## Crystals of space group Immm: calculated mean nearest-neighbour distance and density of states near the Fermi level

This table collects calculated mean nearest-neighbour distance and density of states near the Fermi level for 10 crystals of space group Immm, obtained with PBE in SIESTA 5.4.2. The mean atomic mass is fixed by the formula of each crystal.

```
crystal    mean nearest-neighbour distance (Å)  DOS within 0.2 eV of the Fermi level (states/eV per atom)  mean atomic mass (u)
Zn3FeC4                                 1.7892                                                      0.312                 37.50
Pt2Ru                                   2.7292                                                      1.624                163.74
Ti2Nb3CN4                               2.1705                                                      0.437                 44.25
Ba2CuO3                                 2.2344                                                      0.128                 64.37
Zr2Nb3CN4                               2.2301                                                      0.420                 52.92
Zr4HfN5                                 2.2872                                                      0.308                 61.34
VNi2                                    2.5243                                                      0.895                 56.11
Zr2NbO6                                 2.1907                                                      0.654                 41.26
Ca2Cu3O5                                2.0653                                                      0.494                 35.08
Hf2Nb3CN4                               2.2271                                                      0.413                 70.37
```

The largest mean nearest-neighbour distance in the table belongs to Pt2Ru, at 2.7292 Å, and the smallest to Zn3FeC4, at 1.7892 Å. Crystals with a larger mean nearest-neighbour distance tend to have a higher mean atomic mass. The tendency does not hold for VNi2 and Hf2Nb3CN4. Although VNi2 has a larger mean nearest-neighbour distance, 2.5243 Å against 2.2271 Å, its mean atomic mass of 56.11 u is lower than the 70.37 u of Hf2Nb3CN4. In the series Ti2Nb3CN4 2.1705 Å, Zr2Nb3CN4 2.2301 Å, Hf2Nb3CN4 2.2271 Å, the mean nearest-neighbour distance does not change in one direction down the group.